**Calculated bulk modulus and minimum optical phonon frequency for crystals of space group P4/mmm that contain hydrogen**

Each of the 11 crystals of space group P4/mmm that contain hydrogen in the table was calculated with PBEsol in VASP, and the table gives the resulting bulk modulus and minimum optical phonon frequency.

| crystal | bulk modulus (GPa) | min. optical phonon at Γ (cm⁻¹) |
|---|---|---|
| MgScHC | 121 | 179 |
| RbTlH2 | 23 | -172 |
| MgAlHC | 126 | 193 |
| MgInHC | 100 | 42 |
| SrLi2PbH6 | 49 | -192 |
| MgGaHC | 113 | 139 |
| K4HF3 | 28 | 62 |
| K4NiPtH4 | 19 | 34 |
| Rb4HCl3 | 16 | 28 |
| BaSrH4 | 34 | 92 |
| K2HF | 23 | 92 |

On the whole, minimum optical phonon frequency and bulk modulus rise together in this table: where the minimum optical phonon frequency is higher, the bulk modulus is mostly higher too. A departure from this pattern is seen for K2HF and SrLi2PbH6. Their minimum optical phonon frequencies are 92 cm⁻¹ and -192 cm⁻¹, so K2HF has the higher minimum optical phonon frequency, but the bulk moduli are 23 GPa and 49 GPa, so the bulk modulus of K2HF is lower. Likewise, BaSrH4 has the higher minimum optical phonon frequency when set against MgInHC, at 92 cm⁻¹ versus 42 cm⁻¹, while its bulk modulus, at 34 GPa, is lower than the 100 GPa of MgInHC. In the series MgAlHC 126 GPa, MgGaHC 113 GPa, MgInHC 100 GPa, only one element changes, moving down a group of the periodic table, and the bulk modulus falls at each step. The bulk modulus ranges from 16 GPa for Rb4HCl3 to 126 GPa for MgAlHC. Among the 4 crystals that contain carbon, the bulk modulus averages 115 GPa. For the remaining crystals, the average is 27 GPa.

In the table of phonon frequencies below, a negative value stands for an imaginary frequency, which means that the structure is not stable in this form.